Sheets that contain tin: minimum direct gap and ionisation energy from calculations

For 7 sheets that contain tin we calculated the minimum direct gap and ionisation energy with rev-vdW-DF2 in Quantum ESPRESSO, and the table collects the results.

```
crystal,form,minimum direct gap (eV),ionisation energy (eV)
GeSnPI,single layer,1.11,5.412
SnPS3,single layer,1.85,5.979
SnBiSbTe4,"turned 180°, Te over Sb",0.49,4.986
PtSnSe4,3 layers,0.59,5.588
MoSnO5,2 layers,2.71,8.426
HfSnS4,single layer,0.93,6.729
Hf2SnS6,2 layers,1.43,6.690
```

If you scan the minimum direct gap column, the top value belongs to MoSnO5 with 2.71 eV and the bottom value to SnBiSbTe4 with 0.49 eV. The minimum direct gap and the ionisation energy mostly go up together here. Where the minimum direct gap is larger, the ionisation energy is usually higher too. Not every pair fits. For SnPS3 the minimum direct gap is 1.85 eV and for HfSnS4 it is 0.93 eV, so SnPS3 is ahead there. Its ionisation energy, however, is lower: 5.979 eV for SnPS3, 6.729 eV for HfSnS4.